### Calculated effective hole mass and birefringence: crystals that contain aluminium

In Quantum ESPRESSO 7.5, we ran PBE calculations on 8 crystals that contain aluminium. The table holds the resulting effective hole mass and birefringence. Note the two steps: the structures were relaxed with PBEsol, and the properties were calculated afterwards with a different method.

```json
[
  {"crystal": "YAlN2", "structure": "P3m1", "hole mass (mₑ)": 1.92, "birefringence, extraordinary less ordinary index": -0.14},
  {"crystal": "AlBO3", "structure": "R-3c", "hole mass (mₑ)": 1.29, "birefringence, extraordinary less ordinary index": -0.08},
  {"crystal": "AlInO3", "structure": "P6_3/mmc", "hole mass (mₑ)": 1.48, "birefringence, extraordinary less ordinary index": -0.07},
  {"crystal": "YAlO3", "structure": "R-3c", "hole mass (mₑ)": 0.97, "birefringence, extraordinary less ordinary index": -0.05},
  {"crystal": "Al4AsP3", "structure": "P-43m", "hole mass (mₑ)": 0.32, "birefringence, extraordinary less ordinary index": 0.00},
  {"crystal": "Al4As3P", "structure": "P-43m", "hole mass (mₑ)": 0.26, "birefringence, extraordinary less ordinary index": 0.00},
  {"crystal": "GaAl3N4", "structure": "P-43m", "hole mass (mₑ)": 0.63, "birefringence, extraordinary less ordinary index": 0.00},
  {"crystal": "AlN", "structure": "wurtzite", "hole mass (mₑ)": 0.67, "birefringence, extraordinary less ordinary index": 0.05}
]
```

In most cases, the crystals whose effective hole mass is larger are those whose birefringence is lower. AlN and Al4AsP3 go against this tendency. The effective hole mass is 0.67 mₑ for AlN and 0.32 mₑ for Al4AsP3, so it is larger for AlN, but the birefringence of AlN is higher: 0.05 compared with 0.00. The highest birefringence in the table belongs to AlN and the lowest birefringence to YAlN2.